Listed below are 16 crystals that contain antimony with their transverse speed of sound and maximum zone-centre phonon frequency without LO shift. These are calculated values, obtained with r2SCAN in VASP.

| crystal | structure | transverse speed of sound (km/s) | max. phonon at Γ, no LO shift (cm⁻¹) |
|---|---|---|---|
| Al2GaSbP2 | P3m1 | 3.5 | 444.0 |
| Al3SbAsP | Cm | 3.4 | 417.2 |
| AlGa3SbP3 | Amm2 | 3.4 | 447.0 |
| Al2SbAs | R3m | 3.1 | 364.4 |
| ScPdSb | half-Heusler | 2.7 | 215.7 |
| GaAlSb2 | R3m | 2.6 | 321.8 |
| AlGa2Sb3 | P3m1 | 2.6 | 324.4 |
| PtSb2 | Pa-3 | 2.6 | 202.0 |
| AlGaIn2Sb4 | P-4m2 | 2.3 | 317.7 |
| In3SbAsP | Imm2 | 2.3 | 288.7 |
| AlIn2Sb3 | I-4m2 | 2.2 | 308.9 |
| InSb | wurtzite | 2.0 | 176.4 |
| InSbTe2 | R-3m | 1.9 | 123.8 |
| MnPtSb | half-Heusler | 1.9 | 183.3 |
| PtSb | NiAs type | 1.6 | 178.6 |
| Sn2SbI | P-6m2 | 1.6 | 142.2 |

Averaged over the 4 crystals that contain phosphorus, the transverse speed of sound is 3.1 km/s. For the remaining crystals it is 2.3 km/s. There is a general tendency for the transverse speed of sound to be higher where the maximum zone-centre phonon frequency without LO shift is higher. For AlGaIn2Sb4 and ScPdSb the tendency is reversed. The maximum zone-centre phonon frequency without LO shift is 317.7 cm⁻¹ for AlGaIn2Sb4 and 215.7 cm⁻¹ for ScPdSb, while the transverse speed of sound is 2.3 km/s and 2.7 km/s, so that the transverse speed of sound of AlGaIn2Sb4 is lower despite its higher maximum zone-centre phonon frequency without LO shift.